# A table of distance to the site's neighbours and change in volume per atom for point defects in crystals that contain silver

The table lists the distance to the site's neighbours and change in volume per atom of 9 point defects in crystals that contain silver, all calculated with PBEsol in VASP.

| crystal | crystal structure | defect | mean distance to neighbours (Å) | change in volume (%) |
|---|---|---|---|---|
| AgI | rock salt | 25% S | 2.9007 | −8.920 |
| In2Ag9Au | P4/mmm | 5.56% Pt | 2.8957 | −0.731 |
| AlAg | Pm | 12.5% Zn, +1.5% biaxial strain in the (001) plane | 2.8383 | 0.046 |
| Y2CoAgSb2 | R3m | 25% Pt | 2.8219 | −0.405 |
| Li3Ag | P6_3/mmc | 16.7% Pd | 2.7580 | −2.162 |
| Co7Ag3Rh2 | P3m1 | 4.76% Al | 2.6489 | 0.547 |
| InAgAsCl | I2_12_12_1 | Zn-doped, cell of 32 atoms | 2.4311 | −1.857 |
| CuAgHgSnS4 | I-4 | Zn-doped, cell of 64 atoms | 2.3342 | 0.677 |
| AlGaAg2O4 | P-3m1 | Sn-doped, cell of 32 atoms | 2.0654 | 3.690 |

The distance to the site's neighbours ranges from 2.0654 Å for Sn-doped AlGaAg2O4 up to 2.9007 Å for AgI with 25% S. On the whole, the change in volume per atom is smaller where the distance to the site's neighbours is larger, although the rule is not strict. Not every pair fits, however. Compared with Zn-doped InAgAsCl, AlAg with 12.5% Zn has the larger distance to the site's neighbours, 2.8383 Å against 2.4311 Å, and still its change in volume per atom of 0.046 % is larger than the −1.857 % of Zn-doped InAgAsCl. In2Ag9Au with 5.56% Pt and Li3Ag with 16.7% Pd also go against the tendency. With 2.8957 Å for In2Ag9Au with 5.56% Pt and 2.7580 Å for Li3Ag with 16.7% Pd, In2Ag9Au with 5.56% Pt has the larger distance to the site's neighbours, and yet its change in volume per atom of −0.731 % is larger than that of Li3Ag with 16.7% Pd at −2.162 %.